Here are 10 point defects in crystals that contain chlorine with their substitution energy, gap between filled and empty levels and maximum atomic spin moment, all calculated with PBEsol in Quantum ESPRESSO 7.5.

```
crystal,crystal structure,defect,substitution energy (eV),gap between filled and empty levels (eV),max. spin moment of an atom (μB)
Mg4AsCl5,P-62m,"S-doped, cell of 30 atoms",2.277,0.06,0.2
PbCl2,Pnma,"In-doped, cell of 24 atoms",1.253,0.21,0.3
Na3ClO,Pm-3m,"S-doped, cell of 40 atoms",2.519,0.00,0.2
LiCl,rock salt,"Pt-doped, cell of 32 atoms",5.746,0.60,0.6
CdCl2,–,"Se-doped, sheet, cell of 36 atoms",2.676,0.37,0.5
Cs2TiCl6,Fm-3m,"O-doped, cell of 36 atoms",1.160,0.00,0.2
K2NaCl3,P-3m1,"Se-doped, cell of 24 atoms",3.576,0.00,0.7
NaCl,Immm,"Te-doped, +0.75% biaxial strain in the (110) plane, cell of 32 atoms",4.112,0.15,0.5
Na2HCl,R-3m,"Te-doped, −0.8% biaxial strain in the (0001) plane, cell of 28 atoms",4.169,0.00,0.5
Sr2H2BrCl,P4mm,"Se-doped, cell of 24 atoms",2.870,0.00,0.4
```

Crystals with a higher substitution energy mostly have a larger maximum atomic spin moment as well, though not without exception. Compare S-doped Na3ClO with In-doped PbCl2. The substitution energy is 2.519 eV for S-doped Na3ClO and 1.253 eV for In-doped PbCl2. The maximum atomic spin moment is 0.2 μB and 0.3 μB. So S-doped Na3ClO has the higher substitution energy and yet the smaller maximum atomic spin moment. The substitution energy ranges from 1.160 eV for O-doped Cs2TiCl6 up to 5.746 eV for Pt-doped LiCl.